Results for crystals of space group Pm that contain sulfur: Poisson's ratio, volume per atom and bulk modulus

Calculations with PET-OMat-S in UPET gave the Poisson's ratio, volume per atom and bulk modulus of the 7 crystals of space group Pm that contain sulfur shown below.

```json
[
  {"crystal": "Cd5Te3SeS", "Poisson's ratio": 0.3374, "volume per atom (Å³)": 32.871, "bulk modulus (GPa)": 38.56},
  {"crystal": "Pb8TeSe3S4", "Poisson's ratio": 0.2860, "volume per atom (Å³)": 29.133, "bulk modulus (GPa)": 46.48},
  {"crystal": "Zn2Cd2Te2SeS", "Poisson's ratio": 0.3158, "volume per atom (Å³)": 28.709, "bulk modulus (GPa)": 44.24},
  {"crystal": "GaAuTeS", "Poisson's ratio": 0.2899, "volume per atom (Å³)": 28.518, "bulk modulus (GPa)": 15.82},
  {"crystal": "MgHg3S4", "Poisson's ratio": 0.3503, "volume per atom (Å³)": 25.959, "bulk modulus (GPa)": 50.75},
  {"crystal": "ZrCu2PbS4", "Poisson's ratio": 0.2833, "volume per atom (Å³)": 20.337, "bulk modulus (GPa)": 59.89},
  {"crystal": "MgMnCu4Si2S8", "Poisson's ratio": 0.3290, "volume per atom (Å³)": 18.777, "bulk modulus (GPa)": 75.67}
]
```

The highest Poisson's ratio in the table belongs to MgHg3S4 (0.3503), the lowest to ZrCu2PbS4 (0.2833). Within this set, the Poisson's ratio does not follow the volume per atom in any recognizable way.